### Values of band gap, electron affinity and ionisation energy obtained for single layers

The following table contains the band gap, electron affinity and ionisation energy of 8 single layers. These values were obtained by calculation with LDA, run in GPAW. The structures used here had previously been relaxed with PBE+D3(BJ).

| crystal | band gap (eV) | electron affinity (eV) | ionisation energy (eV) |
|---|---|---|---|
| MgZnCl4 | 4.33 | 3.8 | 8.091 |
| MgZnBr4 | 3.58 | 3.8 | 7.396 |
| PbO | 2.32 | 2.8 | 5.081 |
| MgZnI4 | 1.93 | 4.5 | 6.419 |
| GeAsSe | 1.79 | 4.1 | 5.858 |
| TiNiCl6 | 1.04 | 6.0 | 6.988 |
| P | 0.65 | 4.4 | 5.089 |
| NiBr2 | 0.43 | 5.5 | 5.975 |

The electron affinity ranged from 2.8 eV for PbO to 6.0 eV for TiNiCl6. Crystals with a larger band gap tended to have a smaller electron affinity. Compared with PbO, MgZnCl4 had a larger band gap, 4.33 eV against 2.32 eV, and yet a larger electron affinity, 3.8 eV against 2.8 eV, contrary to the tendency.